## Minimum direct gaps computed for crystals that contain germanium

The minimum direct gaps given here for 16 crystals that contain germanium are results of PBE calculations carried out with GPAW 26.7.0. All structures had been relaxed with PBEsol before the values were calculated. The mean atomic mass column follows directly from the formula, not from the calculations.

\begin{tabular}{lrrr}
\hline
crystal & structure & mean atomic mass (u) & minimum direct gap (eV) \\
\hline
Sc2SiGeO7 & Cm & 27.51 & 4.65 \\
Na2ZnGeO4 & C222\_1 & 31.00 & 2.85 \\
Si2GeSnO8 & P1 & 31.29 & 3.25 \\
TiGe2O6 & C222 & 32.12 & 4.09 \\
MgZnGe2O6 & R3 & 33.09 & 3.16 \\
Si7Ge & Amm2 & 33.65 & 0.72 \\
Si5Ge & Pm & 35.51 & 0.65 \\
ZrGe2O6 & C222 & 36.94 & 4.33 \\
SiGeSn2O8 & Pm & 38.84 & 1.56 \\
Ge3N4 & P31c & 39.13 & 2.33 \\
TiGe2SnO6 & P4mm & 40.78 & 2.53 \\
HfGe5N8 & I-4 & 46.69 & 1.53 \\
GeSnS4 & I-4 & 53.26 & 2.11 \\
GePbO4 & Pmn2\_1 & 57.30 & 0.29 \\
Cs2GeSnCl6 & P4/m & 66.99 & 0.58 \\
Cs2GeSnI6 & P4/m & 121.86 & 0.19 \\
\hline
\end{tabular}

The minimum direct gap ranges from 0.19 eV for Cs2GeSnI6 to 4.65 eV for Sc2SiGeO7. Crystals with a higher mean atomic mass tend to have a smaller minimum direct gap. An exception is TiGe2SnO6: its mean atomic mass is higher than that of Si7Ge (40.78 u against 33.65 u), yet its minimum direct gap is larger (2.53 eV against 0.72 eV). For the 9 crystals that contain oxygen, the minimum direct gap averages 2.97 eV. The remaining crystals average 1.16 eV.